The table below lists volume per atom, elastic constant C12 and elastic constant C11 for 16 crystals of two elements, calculated with PET-OMAD-S in UPET.

| crystal | structure | volume per atom (Å³) | C12 (GPa) | C11 (GPa) |
|---|---|---|---|---|
| BaSi2 | P6/mmm | 24.409 | 55.7 | 63.6 |
| CdAg | CsCl type | 18.102 | 89.8 | 90.3 |
| SiGe | P6_3/mmc | 21.217 | 53.1 | 143.7 |
| GaAs | rock salt | 18.680 | 30.7 | 166.8 |
| CoBi | NiAs type | 17.984 | 86.9 | 171.9 |
| Zr3Al | Pm-3n | 20.546 | 51.9 | 175.0 |
| Ag9Au5 | P3m1 | 16.738 | 111.3 | 188.5 |
| NbAl5 | P6_322 | 15.917 | 46.8 | 191.3 |
| ZrS2 | fluorite | 19.608 | 69.6 | 195.3 |
| NbZn3 | Cu3Au type | 14.581 | 98.0 | 204.4 |
| ScF3 | ReO3 type | 16.279 | 16.7 | 245.9 |
| BeO | rock salt | 5.936 | 174.0 | 263.0 |
| Zr3C2 | R-3c | 15.069 | 128.0 | 266.9 |
| LaB6 | Pm-3m | 10.326 | 158.8 | 279.2 |
| Ti2N | R-3m | 12.123 | 92.2 | 310.3 |
| WN2 | P6_3/mmc | 9.423 | 197.8 | 559.3 |

The highest elastic constant C11 in the table belongs to WN2 (559.3 GPa), the lowest to BaSi2 (63.6 GPa). Crystals with a larger volume per atom tend to have a lower elastic constant C11, though not without exceptions. Zr3Al and CdAg do not fit the tendency. The volume per atom of Zr3Al is larger (20.546 Å³ against 18.102 Å³), while its elastic constant C11 is higher (175.0 GPa against 90.3 GPa).